Mean nearest-neighbour distance, shear modulus, bulk modulus and density of crystals of three elements from calculation

In the following table you will find 6 crystals of three elements together with their mean nearest-neighbour distance, shear modulus, bulk modulus and density. All of these numbers were calculated with PBE in SIESTA 5.4.2.

```
crystal            mean nearest-neighbour distance (Å)  shear modulus (GPa)  bulk modulus (GPa)  density (g/cm³)
Mg3Te2Se (P6_3mc)                               2.7119                12.32                36.0             3.51
Mg3ZnO4 (Pm-3m)                                 2.1471               114.71               162.3             4.24
ZnSiN2 (P3m1)                                   1.7958                83.24               155.2             4.67
TiSnSe4 (Imma)                                  2.6353                16.72                31.5             5.07
LiWO3 (R-3c)                                    1.9874                90.61               141.6             7.37
Hg4SeS3 (P-43m)                                 2.5884                17.55                65.7             7.51
```

On the whole, the bulk modulus is lower where the mean nearest-neighbour distance is larger, though not in every case. Mg3Te2Se and TiSnSe4 go against this: with 2.7119 Å against 2.6353 Å, Mg3Te2Se has the larger mean nearest-neighbour distance, while its bulk modulus (36.0 GPa) is higher than that of TiSnSe4 (31.5 GPa). I find the largest mean nearest-neighbour distance for Mg3Te2Se, 2.7119 Å, and the smallest for ZnSiN2, 1.7958 Å.